# Films that contain gallium: calculated surface energy, density of states near the Fermi level and band gap

All entries in the table below, the surface energy, density of states near the Fermi level and band gap of 9 films that contain gallium, are results of calculations with r2SCAN performed in VASP 6.6.1.

```
crystal	crystal structure	film	surface energy (J/m²)	DOS within 0.2 eV of the Fermi level (states/eV per atom)	band gap (eV)
GaFe3(311)	Cu3Au type	4.3 Å	2.1	0.589	0.0
GaNi7P2(100)	I4/mmm	7.2 Å	1.8	0.607	0.0
GaSnTe2(110)	P4/mmm	6.1 Å	0.1	0.466	0.0
Al4GaCo5(110)	P4/mmm	8.0 Å	2.3	0.608	0.0
GaSb(100)	I-4m2	10.9 Å	0.3	0.333	0.0
Ga2Cu(001)	P4/mmm	11.5 Å	1.1	0.387	0.0
TiGa3(111)	Cu3Au type	4.5 Å	0.9	0.550	0.0
Ti2GaC(11-20)	P6_3/mmc	4.6 Å	2.5	0.676	0.0
Ga2Au(111)	antifluorite	10.5 Å	0.8	0.426	0.0
```

In this set, no crystal exceeds Ti2GaC(11-20) in surface energy (2.5 J/m²), and none falls below GaSnTe2(110) (0.1 J/m²). There is a general tendency for the surface energy to be higher where the density of states near the Fermi level is higher. Compare GaSnTe2(110) with Ga2Cu(001). Although GaSnTe2(110) has the higher density of states near the Fermi level (0.466 states/eV per atom versus 0.387 states/eV per atom), its surface energy of 0.1 J/m² is lower than that of Ga2Cu(001), which is 1.1 J/m².